Below are mean nearest-neighbour distance and surface energy of 15 films with (010) faces that contain oxygen, all computed with SevenNet-0 using SevenNet 0.13.0.

| crystal | crystal structure | film | mean nearest-neighbour distance (Å) | surface energy (J/m²) |
|---|---|---|---|---|
| SiO2(010) | Pna2_1 | 14.1 Å | 1.6055 | 1.882 |
| AlAsN2O(010) | Cc | 11.6 Å | 1.7477 | 1.442 |
| SiGeO4(010) | P2_1/c | 8.6 Å | 1.7783 | 0.846 |
| TiCrO4(010) | Cmmm | 9.7 Å | 1.8922 | 0.302 |
| ZrTiO4(010) | P2/c | 10.2 Å | 1.9208 | 0.527 |
| MgZn3O4(010) | Cm | 8.1 Å | 1.9442 | 1.009 |
| RhIrO4(010) | Cmmm | 12.9 Å | 1.9637 | 0.861 |
| YTaO4(010) | P2/c | 16.6 Å | 1.9800 | 0.627 |
| Zn2CdO3(010) | Imm2 | 10.2 Å | 1.9895 | 0.804 |
| HfO2(010) | Pnma | 4.9 Å | 2.0218 | 0.716 |
| ZrHfO4(010) | P2_1/m | 7.2 Å | 2.0404 | 0.936 |
| SrZnO2(010) | Pnma | 8.3 Å | 2.0461 | 1.175 |
| Ba2LaTaO6(010) | C2/m | 12.3 Å | 2.1762 | 0.901 |
| Ca2PbO4(010) | Pbam | 4.9 Å | 2.1860 | 1.004 |
| SrCa4O5(010) | C2/m | 5.1 Å | 2.3152 | 1.452 |

The surface energy spans from 0.302 J/m² for TiCrO4(010) to 1.882 J/m² for SiO2(010). No clear link between the mean nearest-neighbour distance and the surface energy appears here.